# Maximum zone-centre phonon frequency without LO shift and minimum optical phonon frequency in crystals of three elements

For 14 crystals of three elements I computed the maximum zone-centre phonon frequency without LO shift and minimum optical phonon frequency using revPBE+D3(BJ) as implemented in SIESTA 5.4.2. The values are collected below. I did not calculate the mean atomic mass. It comes from the chemical formula alone.

```
crystal             max. phonon at Γ, no LO shift (cm⁻¹)  mean atomic mass (u)  min. optical phonon at Γ (cm⁻¹)
ZnSiN2 (R3m)                                     1030.44                  30.4                              158
MgZnO2 (P-6m2)                                    522.30                  30.4                              191
MgGeN2 (R3m)                                      803.71                  31.2                              144
Al3AsP2 (P3m1)                                    461.59                  36.3                               75
ZnCu2O4 (I4_1/amd)                                643.80                  36.6                               91
Mg4As2S (P-6m2)                                   458.17                  39.9                              −68
Mg3Se2S (I-4m2)                                   366.37                  43.8                               61
Mg4As2Te (P-6m2)                                  423.92                  53.5                             −116
GaInP2 (R3m)                                      363.90                  61.6                               58
NaInSe2 (R-3m)                                    217.11                  73.9                              102
ZnAu2O4 (I4_1/amd)                                636.66                  74.8                               46
Rb2ICl (P4/mmm)                                   118.62                  83.3                               47
GaInAs2 (R3m)                                     255.31                  83.6                               44
In3SbP2 (P3m1)                                    321.85                  88.0                               31
```

Where the mean atomic mass is higher, the minimum optical phonon frequency tends to be lower, with some exceptions. NaInSe2 does not fit this: its mean atomic mass is higher than that of Mg4As2S (73.9 u against 39.9 u), yet its minimum optical phonon frequency is higher (102 cm⁻¹ against −68 cm⁻¹). Rb2ICl and Mg4As2Te are another exception: Rb2ICl has the higher mean atomic mass (83.3 u against 53.5 u), yet its minimum optical phonon frequency is higher (47 cm⁻¹ against −116 cm⁻¹). The minimum optical phonon frequency ranges from −116 cm⁻¹ for Mg4As2Te to 191 cm⁻¹ for MgZnO2. A negative value in this table of phonon frequencies stands for an imaginary frequency. I take that to mean the structure is not stable in this form.